**Change in volume per atom and distance to the site's neighbours of point defects in crystals that contain tellurium**

This table covers 14 point defects in crystals that contain tellurium. Their change in volume per atom and distance to the site's neighbours were calculated with rev-vdW-DF2 using VASP.

```json
[
  {"crystal": "GeSb2Te3Se", "crystal structure": "R3m", "defect": "P-doped, cell of 28 atoms", "change in volume (%)": -2.48, "mean distance to neighbours (Å)": 2.664},
  {"crystal": "CrSiTe3", "crystal structure": "R-3", "defect": "Ag-doped, cell of 30 atoms", "change in volume (%)": 0.45, "mean distance to neighbours (Å)": 2.905},
  {"crystal": "Al2TeSe", "crystal structure": "P3m1", "defect": "Cd-doped, cell of 32 atoms", "change in volume (%)": -0.40, "mean distance to neighbours (Å)": 2.668},
  {"crystal": "NbWTe4", "crystal structure": "P-6m2", "defect": "Sb-doped, cell of 24 atoms", "change in volume (%)": 4.71, "mean distance to neighbours (Å)": 3.016},
  {"crystal": "Mo4Te5Se3", "crystal structure": "Pm", "defect": "Bi-doped, cell of 24 atoms", "change in volume (%)": 0.73, "mean distance to neighbours (Å)": 2.880},
  {"crystal": "W2Te2SeS", "crystal structure": "P3m1", "defect": "Sb-doped, cell of 24 atoms", "change in volume (%)": -0.23, "mean distance to neighbours (Å)": 2.788},
  {"crystal": "MoTe2", "crystal structure": "P6_3/mmc", "defect": "Bi-doped, cell of 24 atoms", "change in volume (%)": -0.86, "mean distance to neighbours (Å)": 2.866},
  {"crystal": "WMoTe4", "crystal structure": "P-6m2", "defect": "P-doped, cell of 24 atoms", "change in volume (%)": -1.89, "mean distance to neighbours (Å)": 2.417},
  {"crystal": "HfTe2", "crystal structure": "CdI2 type", "defect": "Sb-doped, cell of 27 atoms", "change in volume (%)": 2.18, "mean distance to neighbours (Å)": 3.009},
  {"crystal": "MoTeSe", "crystal structure": "P-6m2", "defect": "In-doped, cell of 24 atoms", "change in volume (%)": 3.92, "mean distance to neighbours (Å)": 2.959},
  {"crystal": "Sc2Ge2Te5", "crystal structure": "P-3m1", "defect": "Al-doped, cell of 36 atoms", "change in volume (%)": -0.57, "mean distance to neighbours (Å)": 2.923},
  {"crystal": "W2TeSe3", "crystal structure": "P3m1", "defect": "12.5% V", "change in volume (%)": -0.76, "mean distance to neighbours (Å)": 2.508},
  {"crystal": "Te", "crystal structure": "P3_221", "defect": "5.56% Sb", "change in volume (%)": 0.04, "mean distance to neighbours (Å)": 2.932},
  {"crystal": "Ga2TeSe", "crystal structure": "P-6m2", "defect": "Cl-doped, cell of 32 atoms", "change in volume (%)": -0.50, "mean distance to neighbours (Å)": 2.591}
]
```

In this set the change in volume per atom is largest for Sb-doped NbWTe4 (4.71 %) and smallest for P-doped GeSb2Te3Se (−2.48 %). Crystals with a larger change in volume per atom tend to have a larger distance to the site's neighbours as well. Compared with Al-doped Sc2Ge2Te5, Sb-doped W2Te2SeS has a larger change in volume per atom, −0.23 % against −0.57 %. Even so, its distance to the site's neighbours of 2.788 Å is smaller than that of Al-doped Sc2Ge2Te5, 2.923 Å. In the comparison of Cl-doped Ga2TeSe with Bi-doped MoTe2, too, the tendency does not hold. With −0.50 %, Cl-doped Ga2TeSe has the larger change in volume per atom of the two (Bi-doped MoTe2: −0.86 %), yet its distance to the site's neighbours of 2.591 Å is smaller than the 2.866 Å found for Bi-doped MoTe2.